## Single layers that contain oxygen, ionisation energy and electron affinity

For 19 single layers that contain oxygen, we calculated the ionisation energy and electron affinity with r2SCAN, using VASP 6.6.1. The results are collected in the following table. All calculations start from structures relaxed beforehand with PBE.

```
crystal   ionisation energy (eV)  electron affinity (eV)
BaGeO2                       3.1                   0.579
CaMgH4O4                     5.0                   0.808
CaZnH4O4                     4.6                   1.101
CaCdH4O4                     4.9                   1.389
PbO                          4.7                   1.794
GePbO2                       4.8                   2.080
SnO                          5.7                   2.290
GeSnO2                       5.7                   2.441
ZnO                          4.4                   3.289
Hg2WO4                       6.6                   3.659
LaBiSeSO                     5.4                   4.251
LaBiS2O                      5.4                   4.264
LaBiSe2O                     5.5                   4.345
Hg2MoO4                      7.3                   4.615
CrHg2O4                      7.9                   5.822
IO3                          8.5                   6.152
MoO3                         8.9                   6.694
BrO3                         8.5                   7.240
V2O5                         9.2                   7.347
```

V2O5 has the highest ionisation energy of all entries (9.2 eV), while BaGeO2 has the lowest (3.1 eV). On the whole, a larger electron affinity tends to come with a higher ionisation energy. This does not hold for ZnO and CaMgH4O4. The electron affinity of ZnO is larger (3.289 eV against 0.808 eV), but its ionisation energy of 4.4 eV is lower than the 5.0 eV of CaMgH4O4. LaBiSeSO and SnO form a further exception: LaBiSeSO has the larger electron affinity of the two (4.251 eV against 2.290 eV), but its ionisation energy is lower than that of SnO (5.4 eV against 5.7 eV). The mean ionisation energy is 4.5 eV for the 3 crystals that contain germanium and 6.4 eV for all others.